**Calculated defect formation energy and maximum gap near the Fermi level of point defects in crystals that contain tungsten**

Consider the following 8 point defects in crystals that contain tungsten. Their defect formation energy and maximum gap near the Fermi level were calculated using VASP at the PBE+D3(BJ) level, and the results are given in the table.

```
crystal	crystal structure	defect	defect formation energy (eV)	max. gap near the Fermi level (eV)
WMoTeSe3	Imm2	Mo vacancy, cell of 23 atoms	4.936	0.2
W3MoSe4S4	Pm	Se-on-W antisite (site 1 of 3), cell of 24 atoms	5.493	0.3
WMoS4	Pm	S vacancy (site 2 of 4), cell of 35 atoms	3.252	0.5
WMoSe4	P-6m2	Cu interstitial, cell of 25 atoms	1.941	0.5
WMo3SeS7	P3m1	Mo-on-W antisite, cell of 48 atoms	-0.201	0.6
WSeS	P3m1	Se-on-S antisite (site 3 of 4), cell of 36 atoms	0.527	0.7
W4Se7S	P3m1	S-on-Se antisite (site 6 of 7), cell of 36 atoms	-0.592	0.8
WMoSeS3	P3m1	Li interstitial, cell of 25 atoms	-0.699	0.8
```

As a general tendency, where the maximum gap near the Fermi level is larger, the defect formation energy is lower. Compare the Se-on-W antisite in W3MoSe4S4 with the Mo vacancy in WMoTeSe3: the Se-on-W antisite in W3MoSe4S4 has the larger maximum gap near the Fermi level, 0.3 eV as against 0.2 eV, and yet its defect formation energy (5.493 eV) is higher than that of the Mo vacancy in WMoTeSe3 (4.936 eV). All defects are taken as neutral, with energies referred to atoms exchanged with the pure elements.